## Single layers: energy above the bulk, minimum direct gap and mean nearest-neighbour distance

The table lists the energy above the bulk, minimum direct gap and mean nearest-neighbour distance of 11 single layers, as calculated with PBE+D3(BJ) in GPAW 26.7.0.

```
crystal        energy above the bulk (J/m²)  minimum direct gap (eV)  mean nearest-neighbour distance (Å)
NaSbTeSe                              0.545                     0.45                                 2.76
ZrHfSe6                               0.442                     0.52                                 2.56
MoTe4Br                               0.413                     1.05                                 2.77
Bi2Sb2Te2Se3S                         0.401                     1.28                                 2.84
ZrHf3S8                               0.396                     1.15                                 2.55
PtPBr                                 0.386                     2.09                                 2.48
Ge2CO2                                0.367                     1.67                                 1.86
Sb2IBrO2                              0.311                     1.91                                 2.58
B4PN3                                 0.283                     3.37                                 1.51
CdGeI4                                0.216                     2.45                                 3.00
CdHgCl4                               0.190                     2.83                                 2.66
```

Of all entries, the energy above the bulk is highest for NaSbTeSe (0.545 J/m²) and lowest for CdHgCl4 (0.190 J/m²). Where the minimum direct gap is larger, the energy above the bulk is, as a rule, lower.

An exception is formed by Bi2Sb2Te2Se3S and ZrHf3S8: the minimum direct gap of Bi2Sb2Te2Se3S (1.28 eV) is larger than that of ZrHf3S8 (1.15 eV), yet its energy above the bulk (0.401 J/m²) is higher than that of ZrHf3S8 (0.396 J/m²). The 3 crystals that contain selenium have a mean energy above the bulk of 0.463 J/m², the others one of 0.320 J/m².